Below are bulk modulus, Young's modulus and mean nearest-neighbour distance of 9 crystals that contain oxygen, all computed with PBE in VASP.

```
crystal     structure  bulk modulus (GPa)  Young's modulus (GPa)  mean nearest-neighbour distance (Å)
Ca4BiAsO         I4mm                  47                     80                                 2.64
Ba2SnO4          Pbam                  89                     93                                 2.28
PdO          P4_2/mmc                 158                     98                                 2.05
CaTiSeO2         P3m1                 100                    103                                 2.17
LuYO3           P-3m1                 147                    117                                 2.25
BaSrLiReO6      F-43m                  89                    117                                 2.12
Li3Al2GaO6       C2/m                 136                    218                                 1.98
SrHf2SnO6      P4/mmm                 165                    228                                 2.24
TiGeO4           Cmmm                 204                    293                                 1.93
```

As Young's modulus rises, mean nearest-neighbour distance mostly falls. Against this tendency, the Young's modulus of SrHf2SnO6 exceeds that of PdO (228 GPa against 98 GPa), while its mean nearest-neighbour distance is larger: 2.24 Å against 2.05 Å. Mean nearest-neighbour distance ranges from 1.93 Å for TiGeO4 to 2.64 Å for Ca4BiAsO.